### Crystals of space group Pmm2 that contain nitrogen: band gaps

For 8 crystals of space group Pmm2 that contain nitrogen we calculated the band gaps with LDA, using CP2K 2026.2. The results are collected in the table below. Prior to these calculations, all structures were relaxed with PBEsol. Unlike the other columns, the mean atomic mass is obtained from the formula rather than from the calculations.

```
crystal	band gap (eV)	mean atomic mass (u)
Ga2In2AsN3	0.000	61
CrMo7N8	0.000	52
YSc2InN4	0.613	44
YScAl2N4	0.667	30
YSc3AlInN6	0.699	37
YAl2InN4	1.009	39
Al2GaInN4	1.825	37
Ga3AlN4	2.262	37
```

A higher mean atomic mass is, on the whole, accompanied by a smaller band gap. This tendency is not without exceptions. YAl2InN4 has a higher mean atomic mass than YScAl2N4 (39 u against 30 u), yet its band gap is larger (1.009 eV against 0.667 eV). The mean band gap is 1.292 eV for the 5 crystals that contain aluminium and 0.204 eV for those that do not. It is well established that LDA tends to underestimate band gaps relative to measurement.